Each row below is one of 7 crystals of space group Pm-3m that contain arsenic, with its bulk modulus and band gap as calculated by CP2K using LDA.

```
crystal,bulk modulus (GPa),band gap (eV)
Ca3AsI3,37.2,1.12
Ca3AsBr3,41.7,1.50
Ca3AsCl3,45.4,1.59
Al4Sb3As,73.8,0.00
Al4SbAs3,83.3,0.00
Al4As3P,94.3,0.00
Al4AsP3,104.0,0.00
```

There is a general trend in the table for the band gap to be smaller where the bulk modulus is higher. An example that goes the other way: the bulk modulus of Ca3AsCl3 (45.4 GPa) is higher than that of Ca3AsI3 (37.2 GPa), and still Ca3AsCl3 has a larger band gap, 1.59 eV compared with 1.12 eV. Along Ca3AsCl3 45.4 GPa, Ca3AsBr3 41.7 GPa, Ca3AsI3 37.2 GPa, where one element descends its group, the bulk modulus drops steadily from one member to the next.